### Calculated shear modulus, elastic constant C12 and minimum optical phonon frequency across crystals of space group P3m1

This table gives the shear modulus, elastic constant C12 and minimum optical phonon frequency of 10 crystals of space group P3m1. Every value was computed with SevenNet-0 using SevenNet.

| crystal | shear modulus (GPa) | C12 (GPa) | min. optical phonon at Γ (cm⁻¹) |
|---|---|---|---|
| MgCdCu2O4 | 12 | 119.7 | 61.9 |
| ZnBeS2 | 36 | 54.0 | 113.0 |
| Al2CuPt | 22 | 114.8 | 61.7 |
| Zn7HgTe2S6 | 19 | 48.7 | 20.3 |
| Zn5CuO6 | 33 | 118.8 | 44.0 |
| NbW2CN2 | 95 | 286.1 | 54.2 |
| Al2NiCuPt | 38 | 123.4 | 83.8 |
| SiGeSn2 | 15 | 34.0 | 46.9 |
| TiCoNiSi6 | 39 | 138.7 | 87.2 |
| GdLuO3 | 33 | 150.4 | 93.7 |

Among all entries, NbW2CN2 shows the highest shear modulus (95 GPa) and MgCdCu2O4 the lowest (12 GPa). Sorting by elastic constant C12 shows a tendency: the higher the elastic constant C12, the higher the shear modulus, with some departures. Consider MgCdCu2O4 and ZnBeS2. Although the elastic constant C12 of MgCdCu2O4 is higher (119.7 GPa against 54.0 GPa), its shear modulus is lower: 12 GPa against 36 GPa.